Below are the work function and density of states near the Fermi level of 12 films with (010) faces that contain silicon. All values come from PW91 calculations run in VASP 6.6.1. We took structures that had already been relaxed with PBE.

```
crystal             crystal structure                     film  work function (eV)  DOS within 0.2 eV of the Fermi level (states/eV per atom)
NiPtSi2(010)                   Pmn2_1                   16.2 Å                 4.9                                                      0.412
Ni2SiGe(010)                   P2_1/m                    6.8 Å                 4.6                                                      0.446
NiPtSiGe(010)                  P2_1/m                    7.1 Å                 4.7                                                      0.440
W3MoSi8(010)                     Cmmm                   11.8 Å                 4.5                                                      0.483
BaScSiGe(010)                       –   8 Å, Ge at the surface                 3.3                                                      0.952
CoNiSiGe(010)                  Pmn2_1                   10.6 Å                 4.7                                                      0.756
WMoSi3Ge(010)                    Amm2                    6.9 Å                 4.3                                                      0.670
NiSi(010)                        Pmmn                    9.9 Å                 4.9                                                      0.379
ZrHfSi2(010)                   Pmc2_1                   10.6 Å                 3.9                                                      0.661
ZrNiSi2(010)                   Pmn2_1                   17.2 Å                 3.3                                                      0.449
Ba2Sc2Si2GePb(010)                  –   8 Å, Pb at the surface                 3.1                                                      0.787
ZnGa4PtSi4(010)                     –  12 Å, Si at the surface                 4.5                                                      0.386
```

There is a tendency for a larger work function to come with a lower density of states near the Fermi level, with some exceptions. The trend does not hold for CoNiSiGe(010) and ZrNiSi2(010). The work function is 4.7 eV for CoNiSiGe(010) and 3.3 eV for ZrNiSi2(010), while the density of states near the Fermi level is 0.756 states/eV per atom for CoNiSiGe(010), which is higher than the 0.449 states/eV per atom of ZrNiSi2(010).